## Mean nearest-neighbour distance and minimum direct gap in a set of crystals of space group R3m that contain sulfur

This table gathers calculated mean nearest-neighbour distance and minimum direct gap for 15 crystals of space group R3m that contain sulfur. The calculations were done in VASP with r2SCAN.

| crystal | mean nearest-neighbour distance (Å) | minimum direct gap (eV) |
|---|---|---|
| CdPb4Te4S | 3.1245 | 0.99 |
| SnPb4TeS4 | 2.9958 | 0.56 |
| SnPbTeS | 2.9934 | 0.41 |
| Cd2SnPb2S5 | 2.8480 | 0.81 |
| ScInS2 | 2.7179 | 1.76 |
| Cd8Se5S3 | 2.5985 | 1.06 |
| Cd7Se3S4 | 2.5750 | 1.08 |
| InCdAsS | 2.5735 | 0.52 |
| Cd6PbS7 | 2.5656 | 1.55 |
| AlCdSbS | 2.4628 | 0.64 |
| Zn3Cd2Se4S | 2.4538 | 1.32 |
| ZnGa4As4S | 2.4076 | 1.02 |
| MgZn3Se2S2 | 2.3865 | 2.17 |
| Be4CdSe2S3 | 2.1858 | 2.54 |
| Cs2CdSeSO6 | 1.9681 | 4.05 |

On the whole, the mean nearest-neighbour distance goes down as the minimum direct gap goes up: where the minimum direct gap is larger, the mean nearest-neighbour distance tends to be smaller. ScInS2 and AlCdSbS go against this. Although ScInS2 has the larger minimum direct gap of the two, 1.76 eV against 0.64 eV, its mean nearest-neighbour distance is larger, 2.7179 Å against 2.4628 Å. Averaged over the 6 crystals that contain selenium, the minimum direct gap is 2.04 eV. For the rest it is 0.92 eV. Cs2CdSeSO6 has the largest minimum direct gap here, 4.05 eV, while SnPbTeS has the smallest minimum direct gap, 0.41 eV.